## Mean nearest-neighbour distance and density of crystals that contain nitrogen

This table reports calculated mean nearest-neighbour distance and density for 12 crystals that contain nitrogen. The calculations used CHGNet 0.3.0+D3(BJ) in the chgnet package. Mean atomic masses were determined from the formulas and are not computed results.

| crystal | structure | mean nearest-neighbour distance (Å) | mean atomic mass (u) | density (g/cm³) |
|---|---|---|---|---|
| Ta3N5 | Cmcm | 1.994 | 76.6 | 9.9 |
| Sn3N4 | P6_3/m | 2.043 | 58.9 | 5.8 |
| GaIn2N3 | P3m1 | 2.053 | 56.9 | 6.6 |
| GaN | rock salt | 2.122 | 41.9 | 7.3 |
| ZnGeN2 | Pna2_1 | 1.907 | 41.5 | 6.0 |
| Sc3InN4 | Pm-3m | 2.252 | 38.2 | 5.6 |
| Ga3AlN4 | Pm-3m | 2.101 | 36.5 | 6.5 |
| TiGeN2O | Cc | 1.809 | 32.9 | 3.6 |
| Si3GeSeN4O | P1 | 1.773 | 30.8 | 3.9 |
| AlN | zinc blende | 1.893 | 20.5 | 3.3 |
| MgSiN2 | Pna2_1 | 1.826 | 20.1 | 3.2 |
| NaNO3 | R-3c | 1.493 | 17.0 | 2.3 |

- With 2.252 Å, Sc3InN4 shows the largest mean nearest-neighbour distance of the crystals listed, whereas NaNO3 shows the smallest mean nearest-neighbour distance, 1.493 Å.
- For the majority of entries, a larger mean nearest-neighbour distance is accompanied by a higher density.
- Sc3InN4 and Ta3N5 run counter to this trend. The mean nearest-neighbour distance is 2.252 Å for Sc3InN4 and 1.994 Å for Ta3N5, whereas the density is 5.6 g/cm³ and 9.9 g/cm³, so that the density of Sc3InN4 is lower despite its larger mean nearest-neighbour distance.